The table below lists the density and mean nearest-neighbour distance of 6 crystals of space group I4_1/amd, as I calculated them with MACE-MPA-0+D3(BJ) in MACE. No calculation was needed for the mean atomic mass, since the formula fixes it.

```json
[
  {"crystal": "ZrTiO4", "density (g/cm³)": 4.5, "mean nearest-neighbour distance (Å)": 1.863, "mean atomic mass (u)": 33.85},
  {"crystal": "ZnCu2O4", "density (g/cm³)": 5.4, "mean nearest-neighbour distance (Å)": 1.864, "mean atomic mass (u)": 36.64},
  {"crystal": "ZrSnO4", "density (g/cm³)": 5.6, "mean nearest-neighbour distance (Å)": 1.989, "mean atomic mass (u)": 45.66},
  {"crystal": "SnO2", "density (g/cm³)": 6.0, "mean nearest-neighbour distance (Å)": 2.064, "mean atomic mass (u)": 50.24},
  {"crystal": "NaLuO2", "density (g/cm³)": 7.6, "mean nearest-neighbour distance (Å)": 2.229, "mean atomic mass (u)": 57.49},
  {"crystal": "In2S3", "density (g/cm³)": 4.6, "mean nearest-neighbour distance (Å)": 2.521, "mean atomic mass (u)": 65.16}
]
```

Sorted by mean nearest-neighbour distance, the crystals stand in exactly the same order as sorted by mean atomic mass. No crystal here has a mean nearest-neighbour distance above that of In2S3 (2.521 Å) or below that of ZrTiO4 (1.863 Å).